## Calculated values of mean nearest-neighbour distances for crystals that contain zinc

Using r2SCAN in VASP 6.6.1, we calculated the mean nearest-neighbour distances of 16 crystals that contain zinc, which the table below summarizes. The mean atomic mass follows from the formula alone and does not depend on the calculations.

| crystal | structure | mean atomic mass (u) | mean nearest-neighbour distance (Å) |
|---|---|---|---|
| MgZnCd4S6 | P3m1 | 61.0 | 2.4675 |
| Zn3Cd2Te4Se | R3m | 101.0 | 2.6509 |
| ZnCu2O4 | I4_1/amd | 36.6 | 1.8547 |
| Mg6ZnCdO8 | P2/m | 28.2 | 2.1075 |
| ZnSnBiP | Pmm2 | 106.0 | 2.5351 |
| ZnSnO2 | Pm | 54.0 | 2.0561 |
| Zn2CdS3 | Cmc2_1 | 56.6 | 2.3697 |
| Zn2Al3InO8 | R-3m | 32.5 | 1.9433 |
| ZnAg2GeTe4 | I-4 | 108.0 | 2.6674 |
| MgZn2S3 | Imm2 | 41.9 | 2.3500 |
| VZn3 | Cu3Au type | 61.8 | 2.6780 |
| La2Zn6Sn3 | P-62m | 93.3 | 2.7562 |
| MgZn2CdO4 | Amm2 | 41.4 | 1.9895 |
| Mg3Zn2Cd3S8 | C2/m | 49.8 | 2.5980 |
| Zn3AlInO6 | R3m | 39.4 | 1.9525 |
| ZnO | P6_3/mmc | 40.7 | 1.9767 |

The mean nearest-neighbour distance mostly increases together with the mean atomic mass. ZnSnBiP departs from this trend. Its mean atomic mass is higher than that of VZn3 (106.0 u against 61.8 u), yet its mean nearest-neighbour distance is smaller (2.5351 Å against 2.6780 Å). The mean nearest-neighbour distance is largest for La2Zn6Sn3 (2.7562 Å) and smallest for ZnCu2O4 (1.8547 Å). Whether each of these crystals can be synthesised is not established by such calculations. Some of them exist only on paper.